Calculations with r2SCAN in the unnamed plane-wave code yield the band gap and mean nearest-neighbour distance for 16 crystals that contain oxygen. These values make up the table.

| crystal | band gap (eV) | mean nearest-neighbour distance (Å) |
|---|---|---|
| TiRuO4 (P-42_1m) | 0.00 | 1.928 |
| TiIrO4 (Cmmm) | 0.00 | 1.972 |
| Sr3ZrNb2O9 (P-3m1) | 0.00 | 2.192 |
| NaLaPb2O6 (P4/mmm) | 0.00 | 2.271 |
| WO2 (Pnma) | 0.00 | 1.976 |
| NbGeO4 (Cmmm) | 0.00 | 1.911 |
| ZnSnO2 (C2/m) | 0.00 | 2.089 |
| GaAgO2 (I-42d) | 0.45 | 1.978 |
| Lu2Ge2O5 (P-3m1) | 0.84 | 2.263 |
| ZrSO (P4/nmm) | 1.19 | 2.381 |
| ZnO (P6_3/mmc) | 1.49 | 1.973 |
| CuScO2 (R-3m) | 2.47 | 1.895 |
| BaSrZrTiO6 (P4_2/mmc) | 2.85 | 2.160 |
| LuAlIn2O6 (R3) | 3.11 | 2.001 |
| TiSn3O8 (P3m1) | 3.13 | 1.862 |
| SrZrO3 (P4mm) | 3.93 | 2.182 |

The band gap and the mean nearest-neighbour distance show no clear relation in this table. Averaged over the 3 crystals that contain strontium, the band gap is 2.26 eV. For the remaining crystals the mean is 0.98 eV.